**Calculated change in volume per atom, density of states near the Fermi level and distance to the site's neighbours for point defects in crystals that contain carbon**

With r2SCAN in VASP 6.6.1, the change in volume per atom, density of states near the Fermi level and distance to the site's neighbours were calculated for 15 point defects in crystals that contain carbon. The results are listed in the table.

```
crystal,crystal structure,defect,change in volume (%),DOS within 0.4 eV of the Fermi level (states/eV per atom),mean distance to neighbours (Å)
YC2,I4/mmm,"Ge-doped, cell of 24 atoms",3.374,0.258,1.8069
MoSi2C3,P3m1,25% In,8.140,0.344,2.1662
TiVCN,R3m,14.3% Sn,2.499,0.430,2.1777
TiMo3C2N2,P-3m1,12.5% O,-0.181,0.367,2.1985
Ge3C,C2/m,16.7% Sb,8.407,0.145,2.2311
Zr3W3C5,Cm,16.7% Hf,-0.479,0.356,2.2561
HfC,I4/mmm,"25% N, +1% biaxial strain in the (001) plane",-0.847,0.157,2.3180
TaNbC2,P-6m2,25% Hf,1.467,0.634,2.3294
Zr3TiC4,Pm-3m,"B-doped, cell of 32 atoms",0.673,0.166,2.3549
Ta3Nb3B4C2,P-3m1,"O-doped, cell of 36 atoms",0.500,0.252,2.4013
Ta6C2N,P312,"Se-doped, cell of 27 atoms",4.312,0.333,2.4106
Hf3Al2WC2,P3m1,12.5% Si,3.559,0.309,2.4236
HfTaC2,P4/mmm,"F-doped, cell of 32 atoms",1.295,0.267,2.4739
Si3Ge2C,P3m1,"Sb-doped, cell of 24 atoms",2.689,0.148,2.5072
Ca2Sc2P2C,P-6m2,12.5% Ge,1.117,0.266,2.8242
```

For these crystals, the distance to the site's neighbours cannot be told from the change in volume per atom. No clear relation is found. Of all entries, the change in volume per atom of Ge3C with 16.7% Sb is largest (8.407 %). That of HfC with 25% N is smallest (-0.847 %).